The table lists maximum atomic spin moment and density of states near the Fermi level for 11 films with (0001) faces that contain cobalt. All values were calculated with PBE in FLEUR. These calculations start from structures relaxed with PBEsol.

```
crystal       crystal structure                     film  max. spin moment of an atom (μB)  DOS within 0.2 eV of the Fermi level (states/eV per atom)
CoCu(0001)                    –   8 Å, Cu at the surface                             1.613                                                       0.53
CoPd(0001)                    –   8 Å, Pd at the surface                             1.764                                                       1.00
FeCoIr(0001)                  –  12 Å, Ir at the surface                             2.102                                                       1.30
Co2Cu5(0001)                  –  14 Å, Co at the surface                             1.770                                                       0.73
CoRu(0001)                    –   9 Å, Co at the surface                             1.628                                                       1.32
FeCo2(0001)               P-3m1                   12.1 Å                             2.374                                                       1.27
Co3Ru(0001)            P6_3/mmc                    8.0 Å                             1.383                                                       1.82
FeCoPt(0001)                  –  12 Å, Pt at the surface                             2.659                                                       0.76
Co2Rh3(0001)                  –  11 Å, Co at the surface                             1.983                                                       1.62
FeCoPd(0001)                  –  12 Å, Pd at the surface                             2.649                                                       0.85
Co(0001)                    hcp                    5.9 Å                             1.799                                                       1.14
```

No clear trend links the maximum atomic spin moment to the density of states near the Fermi level here. The highest density of states near the Fermi level belongs to Co3Ru(0001), at 1.82 states/eV per atom. The lowest belongs to CoCu(0001), at 0.53 states/eV per atom.